Point defects in crystals that contain iron: substitution energy, change in volume per atom and distance to the site's neighbours

VASP was used with PBEsol for all entries. The table holds substitution energy, change in volume per atom and distance to the site's neighbours. It covers 13 point defects in crystals that contain iron.

<table>
<tr><th>crystal</th><th>crystal structure</th><th>defect</th><th>substitution energy (eV)</th><th>change in volume (%)</th><th>mean distance to neighbours (Å)</th></tr>
<tr><td>AlFe2O4</td><td>spinel</td><td>Ge-doped, cell of 28 atoms</td><td>3.21</td><td>0.67</td><td>1.79</td></tr>
<tr><td>FeF3</td><td>R-3c</td><td>Cl-doped, cell of 32 atoms</td><td>2.34</td><td>3.27</td><td>2.28</td></tr>
<tr><td>Al2Fe</td><td>I4/mmm</td><td>Zn-doped, cell of 27 atoms</td><td>0.89</td><td>−0.02</td><td>2.72</td></tr>
<tr><td>Fe2As</td><td>P4/nmm</td><td>Cu-doped, cell of 24 atoms</td><td>0.72</td><td>−0.47</td><td>2.51</td></tr>
<tr><td>FeCo</td><td>CsCl type</td><td>In-doped, cell of 32 atoms</td><td>0.59</td><td>2.40</td><td>2.55</td></tr>
<tr><td>FeSe2</td><td>Pnnm</td><td>Ir-doped, cell of 24 atoms</td><td>0.59</td><td>2.65</td><td>2.45</td></tr>
<tr><td>CaFe2As2</td><td>I4/mmm</td><td>Ge-doped, cell of 25 atoms</td><td>0.45</td><td>0.02</td><td>2.31</td></tr>
<tr><td>Fe</td><td>bcc</td><td>Mn-doped, cell of 32 atoms</td><td>0.20</td><td>−0.06</td><td>2.40</td></tr>
<tr><td>GaFe3</td><td>P6_3/mmc</td><td>Al-doped, cell of 24 atoms</td><td>−0.12</td><td>0.11</td><td>2.56</td></tr>
<tr><td>MnFeNi6</td><td>Fm-3m</td><td>Zn-doped, cell of 32 atoms</td><td>−0.19</td><td>0.00</td><td>2.48</td></tr>
<tr><td>MnAlFe2</td><td>Heusler</td><td>W-doped, cell of 32 atoms</td><td>−0.35</td><td>1.55</td><td>2.46</td></tr>
<tr><td>AlFe3</td><td>Fm-3m</td><td>Si-doped, cell of 32 atoms</td><td>−0.81</td><td>−0.80</td><td>2.39</td></tr>
<tr><td>GeFe2O4</td><td>spinel</td><td>Al-doped, cell of 28 atoms</td><td>−3.58</td><td>−0.80</td><td>1.78</td></tr>
</table>

Among these crystals, Zn-doped Al2Fe has the largest distance to the site's neighbours. Al-doped GeFe2O4 has the smallest one. Compare the distance to the site's neighbours with the substitution energy. No clear pattern appears. Compare Ge-doped AlFe2O4 with Al-doped GeFe2O4. The distance to the site's neighbours is almost equal, 1.79 Å against 1.78 Å. The substitution energy is not: 3.21 eV against −3.58 eV.

All defects here carry no charge. Atoms are exchanged with the pure elements.